## Computed values of mean nearest-neighbour distance and formation energy for crystals of space group Cm

Calculations with PBEsol+D3 in SIESTA were carried out for 13 crystals of space group Cm. The table gives the resulting mean nearest-neighbour distance and formation energy. The mean atomic mass is not a product of the calculations. It is fixed by the chemical formula.

```
crystal,mean atomic mass (u),mean nearest-neighbour distance (Å),formation energy (eV/atom)
In6SbAs3P2,91.45,2.601,-0.17
In6SbAs2P3,87.79,2.579,-0.15
Sb4Se3S3,82.01,2.748,-0.34
AlIn4BiP4,81.91,2.515,-0.16
In3AsP2,80.22,2.560,-0.20
In8SeS7,76.37,2.550,-0.68
In2PN,68.66,2.279,-0.05
In6PN5,65.83,2.188,-0.13
AlGa2In3N6,49.58,1.968,-0.55
Al6SbAs3P2,47.53,2.427,-0.40
Al6SbAs2P3,43.87,2.405,-0.43
MgZnO2,30.42,1.967,-2.16
Al6PN5,21.91,1.923,-1.37
```

The mean nearest-neighbour distance ranges from 1.923 Å for Al6PN5 to 2.748 Å for Sb4Se3S3. On the whole, the mean nearest-neighbour distance is larger where the mean atomic mass is higher, though the tendency is not strict. In2PN and Al6SbAs3P2 run against this tendency. In2PN has the higher mean atomic mass of the two (68.66 u against 47.53 u), yet its mean nearest-neighbour distance is smaller (2.279 Å against 2.427 Å).